Here 20 crystals of space group P3m1 are set side by side by their minimum direct gap and formation energy. Every value was computed with PBE+D3(BJ) using Quantum ESPRESSO 7.5.

| crystal | minimum direct gap (eV) | formation energy (eV/atom) |
|---|---|---|
| InAlN2 | 1.095 | -0.29 |
| CdIBr | 2.180 | -0.97 |
| GaSb3Te3Se3 | 0.240 | -0.23 |
| CdI2 | 2.426 | -0.88 |
| SiGeN2 | 1.452 | -0.53 |
| CdPb2I6 | 2.111 | -0.91 |
| GaIn3Se4 | 0.317 | -0.48 |
| CdH2O2 | 1.869 | -0.88 |
| AgBiSe2 | 1.095 | -0.07 |
| Na2CuBr2Cl | 1.581 | -1.27 |
| Al8Se7S | 2.076 | -0.68 |
| Ga4SeS3 | 1.376 | -0.68 |
| Ga8Te2Se3S3 | 0.255 | -0.52 |
| AlGa2N3 | 2.000 | -0.62 |
| GaTlS2 | 0.242 | -0.41 |
| Ga4In4Se7S | 0.460 | -0.51 |
| Ga2TeSe | 0.313 | -0.40 |
| BaGeCO | 1.099 | -0.57 |
| Li2CuBr2Cl | 2.218 | -1.27 |
| NaSbTe2 | 0.496 | -0.25 |

The minimum direct gap and the formation energy tend to pull in opposite directions: where the minimum direct gap is larger, the formation energy is usually lower. AgBiSe2 and Ga8Te2Se3S3 go against the tendency: AgBiSe2 has the larger minimum direct gap of the two (1.095 eV against 0.255 eV), while its formation energy is higher (-0.07 eV/atom against -0.52 eV/atom). With a minimum direct gap of 1.095 eV for AgBiSe2 and 1.099 eV for BaGeCO, the two crystals are nearly matched, but their formation energy is not, at -0.07 eV/atom and -0.57 eV/atom. Averaged over the 3 crystals that contain bromine, the formation energy comes to -1.17 eV/atom. The remaining crystals average -0.52 eV/atom.